Here you will find calculated values of the density and lattice parameter a for 6 crystals of space group P6/mmm that contain indium. The calculations were done with LDA in GPAW. Unlike the other columns, the mean atomic mass was not calculated but taken from the formula of each crystal.

| crystal | density (g/cm³) | mean atomic mass (u) | a (Å) |
|---|---|---|---|
| InAu | 11.86 | 156 | 5.7465 |
| InCu2 | 9.53 | 81 | 4.2137 |
| InNi | 8.94 | 87 | 5.1287 |
| InAg | 8.68 | 111 | 5.6382 |
| SrIn2 | 6.41 | 106 | 4.9331 |
| NaIn2 | 5.83 | 84 | 4.9661 |

InAu has the largest lattice parameter a in this set, 5.7465 Å, while InCu2 has the smallest, 4.2137 Å. Looking at the lattice parameter a and the mean atomic mass side by side, the two tend to rise together. Not every pair follows the trend. InNi, whose lattice parameter a is larger than that of SrIn2 (5.1287 Å versus 4.9331 Å), has a mean atomic mass of 87 u, which is lower than the 106 u found for SrIn2.